Table of calculated elastic constant C44 and effective hole mass: crystals that contain scandium

This table gives calculated values, not measured ones: the elastic constant C44 and effective hole mass of 10 crystals that contain scandium, obtained with r2SCAN in the unnamed code.

| crystal | structure | C44 (GPa) | hole mass (mₑ) |
|---|---|---|---|
| ScAgS2 | P3m1 | 10 | 0.5 |
| ScIn5N6 | P31m | 51 | 0.4 |
| ScAuGe | half-Heusler | 62 | 0.2 |
| ScAlGa2O6 | R3 | 93 | 1.9 |
| Sc2ZnO4 | spinel | 95 | 1.0 |
| ScInN2 | P-3m1 | 107 | 0.4 |
| Sc5GaN6 | P-3m1 | 125 | 0.6 |
| YSc3InN5 | I4mm | 145 | 0.4 |
| Y2Sc5GaN8 | P4/mmm | 149 | 0.4 |
| Sc3AlN4 | R-3m | 150 | 0.4 |

- The largest effective hole mass belongs to ScAlGa2O6 (1.9 mₑ), the smallest to ScAuGe (0.2 mₑ).
- Across these crystals, knowing the elastic constant C44 tells little about the effective hole mass.
- Averaged over the 3 crystals that contain gallium, the effective hole mass is 1.0 mₑ, compared with 0.5 mₑ for the rest.